Computed estimated Vickers hardness, transverse speed of sound and density for crystals that contain nitrogen

For 13 crystals that contain nitrogen, the estimated Vickers hardness, transverse speed of sound and density were calculated with PET-OMat-S using UPET. The results are tabulated below. Unlike the other columns, the mean atomic mass came from the formula rather than from the calculations.

| crystal | structure | estimated Vickers hardness (GPa) | transverse speed of sound (km/s) | density (g/cm³) | mean atomic mass (u) |
|---|---|---|---|---|---|
| In6Sb5N | P-4m2 | 2.80 | 1.812 | 5.643 | 109 |
| AlGa6As4N3 | R3m | 5.85 | 2.751 | 5.115 | 56 |
| Al2PN | Ima2 | 9.24 | 4.764 | 2.697 | 25 |
| Al2PN | Pmc2_1 | 9.69 | 4.840 | 2.739 | 25 |
| Al2GaIn3N6 | P3m1 | 10.87 | 3.563 | 5.673 | 46 |
| Ge2SnN4 | Cc | 10.99 | 3.520 | 5.874 | 46 |
| AlGa2In3N6 | Cm | 11.64 | 3.564 | 6.069 | 50 |
| Ga2InN3 | P3m1 | 12.58 | 3.659 | 6.226 | 49 |
| Ga6PN5 | P31m | 13.94 | 4.093 | 5.513 | 43 |
| GeSn5N8 | R-3m | 15.02 | 3.753 | 7.059 | 56 |
| Al5GaN6 | P31m | 18.38 | 5.740 | 3.694 | 24 |
| AlN | zinc blende | 18.92 | 6.265 | 3.192 | 20 |
| Al2GaB3N6 | P31m | 19.55 | 5.756 | 3.908 | 20 |

The highest estimated Vickers hardness in the table belonged to Al2GaB3N6 (19.55 GPa), the lowest to In6Sb5N (2.80 GPa). Where the estimated Vickers hardness was higher, the transverse speed of sound was usually higher too. AlGa2In3N6 and Al2PN (Ima2) went against this tendency. AlGa2In3N6 had the higher estimated Vickers hardness (11.64 GPa against 9.24 GPa), yet its transverse speed of sound (3.564 km/s) was lower than that of Al2PN (Ima2) (4.764 km/s).